The table contains 15 crystals of space group C2/m together with their mean nearest-neighbour distance and density, which were calculated with vdW-DF-C09 in SIESTA. Unlike the other columns, the mean atomic mass did not come from the calculations, since it follows from the formula alone.

```
crystal     mean nearest-neighbour distance (Å)  density (g/cm³)  mean atomic mass (u)
MgCdH4O4                                  1.229            3.919                    20
Si3CO8                                    1.674            4.045                    19
Zr2Al2O7                                  1.834            4.313                    32
HfNb2MoC4                                 2.211            9.455                    64
AlBSb2                                    2.253            5.168                    70
Ga4Ni3                                    2.414            7.559                    65
NbMoS4                                    2.426            4.859                    53
PtSnSe2S2                                 2.486            6.889                    89
TiSn2Se2S4                                2.553            4.666                    63
HfPtSe4                                   2.585            8.460                   115
CdSn3S4                                   2.634            5.276                    75
In2Ni3Bi2                                 2.672           10.209                   118
HgMo4Pb                                   2.733           12.631                   132
GaSbTeSe2                                 2.740            6.041                    95
BaSi2                                     2.767            4.304                    64
```

The largest mean nearest-neighbour distance in the table was found for BaSi2, at 2.767 Å, while the smallest mean nearest-neighbour distance was that of MgCdH4O4, at 1.229 Å. Crystals with a larger mean nearest-neighbour distance tended to have a higher mean atomic mass as well.

An exception to this was BaSi2: its mean nearest-neighbour distance (2.767 Å) was larger than that of HfPtSe4 (2.585 Å), but its mean atomic mass (64 u) was lower than that of HfPtSe4 (115 u). For TiSn2Se2S4 and HfPtSe4, the mean nearest-neighbour distance was nearly equal, 2.553 Å against 2.585 Å, yet the mean atomic mass differed clearly, 63 u against 115 u.